This table holds calculated band gap and effective hole mass for 9 crystals of space group C2/m. The method is PBE, and the program is SIESTA 5.4.2.

| crystal | band gap (eV) | hole mass (mₑ) |
|---|---|---|
| Li3Al2GaO6 | 4.7 | 1.401 |
| Mg5ZnO6 | 3.4 | 1.732 |
| YGaO3 | 2.7 | 2.507 |
| MgV2O6 | 2.5 | 4.000 |
| Hf6SiSnO16 | 2.3 | 2.461 |
| Cs2LaYZn2Te6 | 1.6 | 0.423 |
| TiMoN2O2 | 1.5 | 1.903 |
| Li2Cu2AgCl5 | 1.2 | 2.977 |
| YSc4Al2N7 | 0.4 | 0.387 |

The largest band gap belongs to Li3Al2GaO6 (4.7 eV), the smallest to YSc4Al2N7 (0.4 eV). No clear link between band gap and effective hole mass appears here. The 6 crystals that contain oxygen have a mean band gap of 2.9 eV. The others average 1.1 eV.